**Table of surface energy and mean nearest-neighbour distance for films with (11-20) faces that contain tellurium**

The following data cover 15 films with (11-20) faces that contain tellurium. For each, the table gives the surface energy and mean nearest-neighbour distance, calculated with SevenNet-l3i5 in SevenNet 0.13.0.

| crystal | crystal structure | film | surface energy (J/m²) | mean nearest-neighbour distance (Å) |
|---|---|---|---|---|
| Bi4Te3(11-20) | R-3m | 11.1 Å | 0.320 | 3.0202 |
| ZrTe(11-20) | NiAs type | 7.5 Å | 0.812 | 2.8786 |
| AlInTeC(11-20) | R3m | 7.2 Å | 0.512 | 2.2229 |
| MnNiTe2(11-20) | R-3m | 7.6 Å | 0.515 | 2.6215 |
| Hg3TeSeS(11-20) | P3m1 | 4.5 Å | 0.047 | 2.5909 |
| SnPbTe2(11-20) | R-3m | 6.9 Å | 0.403 | 3.0735 |
| CdHgTeS(11-20) | P3m1 | 6.6 Å | 0.101 | 2.5829 |
| CdHgTeSe(11-20) | P3m1 | 6.8 Å | 0.122 | 2.6898 |
| Fe2TeSe(11-20) | P-6m2 | 8.0 Å | 0.689 | 2.5146 |
| HgCdTe2(11-20) | P3m1 | 11.5 Å | 0.103 | 2.8322 |
| Mg2Zn3TeSe4(11-20) | R3m | 6.2 Å | 0.345 | 2.4920 |
| AlCuTe2(11-20) | R-3m | 7.9 Å | 0.035 | 2.4891 |
| MgHgTeSe(11-20) | R3m | 4.4 Å | 0.165 | 2.6191 |
| ZnTe(11-20) | wurtzite | 4.4 Å | 0.145 | 2.5973 |
| GaBiTeO6(11-20) | P312 | 7.8 Å | 0.955 | 1.9520 |

For these crystals the mean nearest-neighbour distance and the surface energy appear unrelated, at least in any way that is clear from the table. A similar mean nearest-neighbour distance does not guarantee a similar surface energy. For MnNiTe2(11-20) and Hg3TeSeS(11-20) the mean nearest-neighbour distance is 2.6215 Å and 2.5909 Å, while the surface energy is 0.515 J/m² and 0.047 J/m².